Density of states near the Fermi level, maximum atomic spin moment and work function for a set of films with (001) faces

This table gives density of states near the Fermi level, maximum atomic spin moment and work function for 7 films with (001) faces. None of these values are measured. They come from vdW-DF-C09 calculations carried out in SIESTA. Before these calculations, the structures were relaxed with a different method, PBEsol.

```
crystal	crystal structure	film	DOS within 0.2 eV of the Fermi level (states/eV per atom)	max. spin moment of an atom (μB)	work function (eV)
MnO(001)	rock salt	8.7 Å	0.378	4.4	3.1
FeNi(001)	C2/m	17.0 Å	0.882	3.0	3.9
NiAu(001)	C2/m	4.3 Å	1.532	0.6	5.2
Fe(001)	fcc	10.2 Å	1.280	2.7	4.7
MnB(001)	Pnma	8.1 Å	0.694	2.2	4.8
FeMoSi2(001)	P2_1	4.7 Å	0.902	1.8	3.9
Co4Ru(001)	C2/m	15.8 Å	1.536	1.6	4.2
```

The maximum atomic spin moment is largest for MnO(001) (4.4 μB) and smallest for NiAu(001) (0.6 μB). The maximum atomic spin moment and the density of states near the Fermi level tend to move in opposite directions here: a larger maximum atomic spin moment usually comes with a lower density of states near the Fermi level. Compare FeNi(001) with MnB(001). Although FeNi(001) has the larger maximum atomic spin moment (3.0 μB versus 2.2 μB), its density of states near the Fermi level of 0.882 states/eV per atom is higher than the 0.694 states/eV per atom of MnB(001).